**Calculated effective electron mass, mean nearest-neighbour distance, band gap and density of crystals that contain fluorine**

This memo reports the effective electron mass, mean nearest-neighbour distance, band gap and density of 9 crystals that contain fluorine. All values were calculated with PBEsol using VASP.

```
crystal     structure  electron mass (mₑ)  mean nearest-neighbour distance (Å)  band gap (eV)  density (g/cm³)
YAlF6          P4/mmm                 0.6                               1.8840           6.54              3.0
LiAgSb2F12       R-3m                 0.7                               1.9470           1.77              3.5
Mg3ZnF8          Cmmm                 0.5                               1.9913           5.42              3.6
Y2PF3            Cmmm                 0.9                               2.2533           0.88              3.1
RbY2AgF8         P2/m                 0.7                               2.2743           2.91              4.7
Cs2CuBiF6       Fm-3m                 0.8                               2.4012           1.10              6.0
K2Na3F5          R-3m                 0.5                               2.4140           6.04              2.7
Sr2ClF3         Pn-3m                 0.5                               2.6681           5.80              3.8
BaSrBr2F2        R-3m                 0.9                               2.8393           3.00              4.2
```

Of the crystals in the table, YAlF6 has the largest band gap, at 6.54 eV, and Y2PF3 has the smallest, at 0.88 eV. A tendency is apparent: where the effective electron mass is larger, the band gap is usually smaller. One exception is YAlF6, compared with Mg3ZnF8. Although the effective electron mass of YAlF6 is larger (0.6 mₑ against 0.5 mₑ), its band gap (6.54 eV) is larger than that of Mg3ZnF8 (5.42 eV).